For 6 crystals with the zinc-blende structure, the table gives the band gap and formation energy. The values come from calculations with PBEsol, carried out in the unnamed code. Unlike the other columns, the mean atomic mass requires no calculation beyond the formula.

```
crystal,mean atomic mass (u),band gap (eV),formation energy (eV/atom)
PbSe,143.09,0.53,-0.266
PbS,119.63,0.63,-0.281
BaO,76.66,2.27,-2.531
LiH,3.97,4.01,-0.381
KCl,37.27,4.84,-1.887
LiF,12.97,7.67,-2.924
```

Crystals with a larger band gap tend to have a lower formation energy. The tendency does not hold for LiH and BaO. Although the band gap is larger for LiH, at 4.01 eV compared with 2.27 eV, its formation energy of -0.381 eV/atom is higher than the -2.531 eV/atom of BaO.